For 9 crystals of space group Fdd2 I calculated the band gap and density with PBEsol, using the unnamed code, and collected the results in the table below.

| crystal | band gap (eV) | density (g/cm³) |
|---|---|---|
| NaLiH4N2 | 2.17 | 1.406 |
| GeS2 | 2.36 | 2.752 |
| SnSe2 | 1.00 | 5.056 |
| TiSiGe | 0.00 | 5.622 |
| Ag2O3 | 0.44 | 7.074 |
| PdPtSi4 | 0.00 | 7.314 |
| MoSiGe | 0.00 | 7.752 |
| Co4BC | 0.00 | 7.988 |
| WSiGe | 0.00 | 11.141 |

- Of all the entries, NaLiH4N2 has the lowest density (1.406 g/cm³), while WSiGe has the highest (11.141 g/cm³).
- As a rough rule, crystals with a higher density here tend to have a smaller band gap, though not in every case.
- GeS2 and NaLiH4N2 go against the trend. The density is higher for GeS2 (2.752 g/cm³ versus 1.406 g/cm³), but the band gap of GeS2 (2.36 eV) is larger than that of NaLiH4N2 (2.17 eV).
- Averaged over the 4 crystals that contain silicon, the density comes to 7.957 g/cm³, compared with 4.855 g/cm³ for the remaining ones.